This entry gives the calculated bulk modulus, elastic constant C11, elastic constant C44 and Debye temperature for 11 crystals that contain tellurium, obtained with PET-OMat-S in UPET.

```
crystal       structure  bulk modulus (GPa)  C11 (GPa)  C44 (GPa)  elastic Debye temperature (K)
Hg2SnTe2Se        P-3m1                43.2      59.65       9.11                          125.5
Tl2Te5             I4/m                17.5      29.01       9.23                          124.5
BaTe          rock salt                28.0      65.51      10.77                          168.1
Sn2Pb2TeSe2S     P4/mmm                46.1      73.16      11.84                          192.2
B2Te5              I4/m                26.8      55.29      12.53                          189.8
AlAgTe2           I-42d                42.2      57.16      21.78                          187.6
Hg4TeSe3          P-43m                40.1      51.33      22.10                          148.3
Co2NiTe4         spinel                86.0     135.71      27.53                          242.8
Zn2TeS            P-4m2                51.6      96.76      32.63                          260.6
PtGeTeS             R3m                70.4     110.61      37.73                          207.6
GdLuTe2            R-3m                58.4      82.82      46.77                          169.7
```

- Co2NiTe4 shows the highest bulk modulus in the table, at 86.0 GPa, while Tl2Te5 shows the lowest bulk modulus, at 17.5 GPa.
- A higher elastic constant C11 generally goes along with a higher bulk modulus in this table, although the trend is not strict.
- Against the trend, the bulk modulus of BaTe is lower than that of AlAgTe2, 28.0 GPa against 42.2 GPa, although its elastic constant C11 is higher, 65.51 GPa against 57.16 GPa.